Below are mean nearest-neighbour distance, surface energy and density of states near the Fermi level of 7 films that contain titanium. All values were calculated with PBEsol in the unnamed code.

```json
[
  {"crystal": "TiAlCoRu(110)", "crystal structure": "F-43m", "film": "6.3 Å", "mean nearest-neighbour distance (Å)": 2.47, "surface energy (J/m²)": 2.715, "DOS within 0.2 eV of the Fermi level (states/eV per atom)": 0.8},
  {"crystal": "TiAl4Co(010)", "crystal structure": "Amm2", "film": "3.9 Å", "mean nearest-neighbour distance (Å)": 2.44, "surface energy (J/m²)": 1.615, "DOS within 0.2 eV of the Fermi level (states/eV per atom)": 0.7},
  {"crystal": "TiSi(110)", "crystal structure": "Pnma", "film": "9.5 Å", "mean nearest-neighbour distance (Å)": 2.44, "surface energy (J/m²)": 2.088, "DOS within 0.2 eV of the Fermi level (states/eV per atom)": 0.6},
  {"crystal": "HfTiNbN3(11-20)", "crystal structure": "P3m1", "film": "6.2 Å", "mean nearest-neighbour distance (Å)": 2.05, "surface energy (J/m²)": 2.769, "DOS within 0.2 eV of the Fermi level (states/eV per atom)": 0.5},
  {"crystal": "Hf2Ti2C3N(11-20)", "crystal structure": "R-3m", "film": "4.7 Å", "mean nearest-neighbour distance (Å)": 2.14, "surface energy (J/m²)": 3.669, "DOS within 0.2 eV of the Fermi level (states/eV per atom)": 0.4},
  {"crystal": "Hf2TiN3(100)", "crystal structure": "P2_1/m", "film": "10.8 Å", "mean nearest-neighbour distance (Å)": 2.10, "surface energy (J/m²)": 2.861, "DOS within 0.2 eV of the Fermi level (states/eV per atom)": 0.4},
  {"crystal": "ZrTiC2(11-20)", "crystal structure": "R-3m", "film": "9.5 Å", "mean nearest-neighbour distance (Å)": 2.12, "surface energy (J/m²)": 3.555, "DOS within 0.2 eV of the Fermi level (states/eV per atom)": 0.4}
]
```

- Crystals with a larger mean nearest-neighbour distance mostly have a higher density of states near the Fermi level, with some exceptions.
- Compare Hf2Ti2C3N(11-20) and HfTiNbN3(11-20). Hf2Ti2C3N(11-20) has a larger mean nearest-neighbour distance (2.14 Å vs 2.05 Å), but its density of states near the Fermi level is lower: 0.4 states/eV per atom vs 0.5 states/eV per atom.
- Of all entries, TiAlCoRu(110) has the largest mean nearest-neighbour distance, 2.47 Å, and HfTiNbN3(11-20) the smallest mean nearest-neighbour distance, 2.05 Å.